Consider the following 8 sheets that contain tin. Their ionisation energy, electron affinity, energy above the bulk and band gap were calculated using VASP at the PBE+D3(BJ) level, and the results are given in the table.

```
crystal               form  ionisation energy (eV)  electron affinity (eV)  energy above the bulk (J/m²)  band gap (eV)
Zr2TiSnN4Cl4      2 layers                     6.6                     5.3                         0.249            1.3
TiPtSnSe6         2 layers                     5.3                     4.9                         0.521            0.5
ZrSn3S8       single layer                     6.6                     5.8                         0.337            0.7
ZrTiSn2S8     single layer                     6.6                     5.7                         0.361            0.9
ZrSn3Se8          2 layers                     6.0                     5.7                         0.391            0.3
GeSnSe4           2 layers                     5.7                     5.6                         0.383            0.0
TiSnSe4           2 layers                     5.5                     5.4                         0.430            0.0
SnSe2             4 layers                     5.9                     5.3                         0.372            0.6
```

Crystals with a larger band gap tend, on the whole, to have a lower energy above the bulk. This does not hold for every pair. Although the band gap of TiPtSnSe6 (0.5 eV) is larger than that of GeSnSe4 (0.0 eV), the energy above the bulk of TiPtSnSe6 is higher: 0.521 J/m² against 0.383 J/m².